Here we summarize PBEsol calculations in the unnamed plane-wave code of the work function, density of states near the Fermi level and mean nearest-neighbour distance for 6 films with (010) faces that contain sulfur.

\begin{tabular}{lrrrrr}
\hline
crystal & crystal structure & film & work function (eV) & DOS within 0.2 eV of the Fermi level (states/eV per atom) & mean nearest-neighbour distance (Å) \\
\hline
Sc6As2S(010) & C2/m & 5.6 Å & 3.4 & 1.239 & 2.5987 \\
Co3Te4S2(010) & – & 9 Å, S at the surface & 5.0 & 0.824 & 2.3653 \\
V2SbTeS(010) & P2\_1/m & 9.9 Å & 4.6 & 0.696 & 2.4173 \\
Pt2TeSe2S(010) & Cm & 7.6 Å & 5.1 & 0.570 & 2.4105 \\
Ti2Ru2SO7(010) & – & 13 Å, S at the surface & 5.2 & 0.569 & 1.9266 \\
Hf2V2SO7(010) & – & 13 Å, S at the surface & 5.4 & 0.541 & 1.9789 \\
\hline
\end{tabular}

The work function and the density of states near the Fermi level tend to move in opposite directions, so a larger work function usually comes with a lower density of states near the Fermi level. Compare Co3Te4S2(010) and V2SbTeS(010). The work function is larger for Co3Te4S2(010) (5.0 eV against 4.6 eV), but the density of states near the Fermi level of Co3Te4S2(010) is higher (0.824 states/eV per atom against 0.696 states/eV per atom), contrary to the trend.